**Results for films that contain selenium: mean nearest-neighbour distance and band gap**

The table below lists the mean nearest-neighbour distance and band gap of 15 films that contain selenium, which we calculate with r2SCAN+rVV10 in the unnamed code.

```
crystal            crystal structure                     film  mean nearest-neighbour distance (Å)  band gap (eV)
Ru3W3Se2O10(100)                   –  10 Å, Se at the surface                                 1.99           0.00
FeAsSe(010)                   P2_1/c                    8.7 Å                                 2.28           0.00
PbSe(110)                  rock salt                    6.6 Å                                 3.00           0.00
SnPb2Se3(11-20)                P-3m1                    6.4 Å                                 2.89           0.00
PbSe2(100)                    I4/mcm                   12.8 Å                                 2.61           0.23
SnPbSeS(11-20)                   R3m                    6.4 Å                                 2.63           0.41
Cu4SeO(110)                    P-43m                   13.2 Å                                 1.96           0.53
Cu2GeSe2S(100)                Cmc2_1                   11.5 Å                                 2.27           0.72
SnPb2Te2Se(10-10)              P-3m1                    7.8 Å                                 2.94           0.81
Pb7SeS6(100)                    C2/m                    8.6 Å                                 2.72           0.88
Pb5Te3Se2(11-20)                R-3m                    8.9 Å                                 2.96           1.19
Pb3SeS2(010)                    Immm                    6.0 Å                                 2.70           1.90
CdPbSeS(11-20)                   R3m                    8.3 Å                                 2.60           2.00
LiInSe2(010)                  Pna2_1                    8.6 Å                                 2.52           2.34
SrAlGaSe4(101)                P4/nbm                    9.6 Å                                 2.45           2.39
```

In this table, the mean nearest-neighbour distance does not follow the band gap in any clear way.